For 16 crystals of space group P4/mmm, the elastic constant C12 and mean nearest-neighbour distance given here were calculated with MACE-MPA-0, using MACE 0.3.16.

```json
[
  {"crystal": "TaWGe2", "C12 (GPa)": 186.19, "mean nearest-neighbour distance (Å)": 2.572},
  {"crystal": "AlCuPt6", "C12 (GPa)": 183.21, "mean nearest-neighbour distance (Å)": 2.755},
  {"crystal": "HfTiCN", "C12 (GPa)": 177.16, "mean nearest-neighbour distance (Å)": 2.225},
  {"crystal": "ZrHf2TiC2N2", "C12 (GPa)": 171.20, "mean nearest-neighbour distance (Å)": 2.199},
  {"crystal": "SrRuSO2", "C12 (GPa)": 164.04, "mean nearest-neighbour distance (Å)": 2.275},
  {"crystal": "AlFeCo2", "C12 (GPa)": 136.32, "mean nearest-neighbour distance (Å)": 2.465},
  {"crystal": "FePt2Mo", "C12 (GPa)": 136.22, "mean nearest-neighbour distance (Å)": 2.718},
  {"crystal": "BaSrRu2O6", "C12 (GPa)": 134.98, "mean nearest-neighbour distance (Å)": 2.164},
  {"crystal": "Fe2NiCuPt4", "C12 (GPa)": 126.02, "mean nearest-neighbour distance (Å)": 2.664},
  {"crystal": "Zn3CdO4", "C12 (GPa)": 98.92, "mean nearest-neighbour distance (Å)": 2.123},
  {"crystal": "Ti2MnFe", "C12 (GPa)": 96.09, "mean nearest-neighbour distance (Å)": 2.565},
  {"crystal": "TiCdTeO2", "C12 (GPa)": 94.71, "mean nearest-neighbour distance (Å)": 2.278},
  {"crystal": "Sr2FeNiO6", "C12 (GPa)": 82.94, "mean nearest-neighbour distance (Å)": 2.078},
  {"crystal": "La2TlCdAg4", "C12 (GPa)": 41.12, "mean nearest-neighbour distance (Å)": 3.152},
  {"crystal": "Na6IClO2", "C12 (GPa)": 16.37, "mean nearest-neighbour distance (Å)": 2.526},
  {"crystal": "CsSnI2Br", "C12 (GPa)": 5.93, "mean nearest-neighbour distance (Å)": 3.296}
]
```

For this set of crystals, knowing the mean nearest-neighbour distance gives little indication of the elastic constant C12. With 186.19 GPa, TaWGe2 shows the highest elastic constant C12 of the set, while CsSnI2Br, with 5.93 GPa, shows the lowest.